**Density and volume per atom of crystals of three elements, computed values**

Listed here are 17 crystals of three elements together with their density and volume per atom, which were computed with PET-OMat-S using UPET 0.3.1. Unlike the other columns, the mean atomic mass is derived from the formula rather than calculated.

```
crystal   structure  density (g/cm³)  mean atomic mass (u)  volume per atom (Å³)
GaNi3Hg2     P4/mmm             12.3                107.83                14.585
TaNO         P2_1/c             10.7                 70.32                10.871
SrHgO2         Pnma              8.1                 80.05                16.471
Ti2CuRh      P4/mmm              7.4                 65.55                14.727
VFe2Si      Heusler              7.1                 47.68                11.134
Si3Pb3N8         Pm              6.8                 58.42                14.222
GaAuSe2        P3m1              6.7                106.16                26.430
Li2InPb     Heusler              6.6                 83.97                21.009
Zr2SiGe      Pmn2_1              6.4                 70.79                18.371
NaBiTe2    I4_1/amd              6.1                121.79                33.389
VInC2        P6_3mc              5.6                 47.45                14.062
In2SbAs        Ima2              5.4                106.58                33.059
MnCrB8         P2/m              4.4                 19.34                 7.265
Li8WO6          R-3              4.2                 22.36                 8.906
CaTiO3       I4/mcm              3.9                 27.19                11.492
Al4GaN5         R3m              3.8                 24.77                10.873
B2PN         Pmc2_1              3.2                 16.65                 8.693
```

The volume per atom ranges from 7.265 Å³ for MnCrB8 up to 33.389 Å³ for NaBiTe2. In general, a larger volume per atom goes along with a higher mean atomic mass in this set. VInC2 and TaNO go against this: VInC2 has the larger volume per atom of the two (14.062 Å³ against 10.871 Å³), yet its mean atomic mass is lower (47.45 u against 70.32 u).